Below are 6 crystals that contain tin. Their minimum direct gaps come from calculations with rev-vdW-DF2 in Quantum ESPRESSO. The column with the mean atomic mass needs no calculation. The formula is enough to find it.

```
crystal          mean atomic mass (u)  minimum direct gap (eV)
Sn4Se7S (P3m1)                  88.31                     0.76
Sn4Se5S3 (Cm)                   80.49                     0.66
Ge3SnSe3S (R3m)                 75.70                     0.36
SnO (Cmce)                      67.35                     1.67
CdSnO2 (Cm)                     65.78                     1.51
SnCl4 (P-43m)                   52.10                     2.58
```

Of all the crystals, SnCl4 has the largest minimum direct gap (2.58 eV). Ge3SnSe3S has the smallest minimum direct gap (0.36 eV). The mean atomic mass and the minimum direct gap tend to move in opposite directions. A crystal with a higher mean atomic mass usually has a smaller minimum direct gap. Sn4Se7S does not fit the trend when compared with Ge3SnSe3S. It has the higher mean atomic mass of the two (88.31 u and 75.70 u). However, its minimum direct gap is larger (0.76 eV and 0.36 eV). We split the table into two groups. The 3 crystals that contain sulfur have a mean minimum direct gap of 0.59 eV. The others average 1.92 eV.